Point defects in crystals that contain aluminium: gap between filled and empty levels and maximum atomic spin moment

For 6 point defects in crystals that contain aluminium, we calculated the gap between filled and empty levels and maximum atomic spin moment with WC, using GPAW, and collect the results here. The structures had been relaxed beforehand with r2SCAN.

| crystal | crystal structure | defect | gap between filled and empty levels (eV) | max. spin moment of an atom (μB) |
|---|---|---|---|---|
| AlN | wurtzite | H interstitial, cell of 49 atoms | 0.983 | 0.18 |
| Al2GaInN4 | P-42m | N interstitial, cell of 33 atoms | 0.675 | 0.19 |
| HfTiAl4O10 | Amm2 | 5% N | 0.096 | 0.24 |
| Al4In2P5N | Cm | P-on-Al antisite (site 3 of 4), cell of 24 atoms | 0.000 | 0.00 |
| Al2CdS4 | I-4 | Zn-doped, cell of 35 atoms | 0.000 | 0.08 |
| Al4Sb2AsP | R3m | Al-on-Sb antisite (site 2 of 2), cell of 32 atoms | 0.000 | 0.00 |

On the whole, entries whose gap between filled and empty levels is larger also show a larger maximum atomic spin moment. Despite a gap between filled and empty levels of 0.983 eV, larger than the 0.096 eV of HfTiAl4O10 with 5% N, the H interstitial in AlN has a maximum atomic spin moment of 0.18 μB, which is smaller than the 0.24 μB of HfTiAl4O10 with 5% N. For the 3 crystals that contain nitrogen, the mean gap between filled and empty levels is 0.553 eV, compared with 0.032 eV for all other entries.